**Calculated minimum optical phonon frequency and electronic permittivity of crystals that contain oxygen**

The table below lists the minimum optical phonon frequency and electronic permittivity of 18 crystals that contain oxygen, all calculated with PBE in VASP.

| crystal | structure | min. optical phonon at Γ (cm⁻¹) | electronic relative permittivity |
|---|---|---|---|
| GeCO4 | F-43m | −256.69 | 2.6 |
| Ba2HfTiO6 | Pmm2 | −246.97 | 5.2 |
| YScAl2O6 | R32 | −186.04 | 4.4 |
| BSbO4 | P6_422 | −144.25 | 3.5 |
| Sr2HfTiO6 | Fm-3m | −125.73 | 5.2 |
| CdHBrO | P6_3mc | 17.19 | 4.0 |
| CaHClO | P6_3mc | 55.64 | 2.9 |
| Hf3TiO8 | C2/m | 61.97 | 5.4 |
| SnSiO4 | Cc | 79.10 | 2.4 |
| NaTi2BiO6 | P4mm | 82.19 | 5.2 |
| HfTiGe2O8 | Immm | 83.51 | 5.3 |
| LiO | P-62m | 86.27 | 2.9 |
| HfSn3O8 | Cmmm | 99.11 | 4.6 |
| Lu2O3 | P-3m1 | 100.82 | 4.3 |
| Na2MoO4 | spinel | 108.95 | 2.9 |
| Mg3ZnO4 | P-43m | 179.62 | 3.4 |
| MgO | Pm-3n | 191.93 | 2.6 |
| ScAlO3 | R3m | 199.06 | 4.1 |

The electronic permittivity does not follow the minimum optical phonon frequency in any clear way for these crystals. In the table of phonon frequencies, a negative entry stands for an imaginary frequency. An imaginary frequency tells us that the structure is not stable in this form.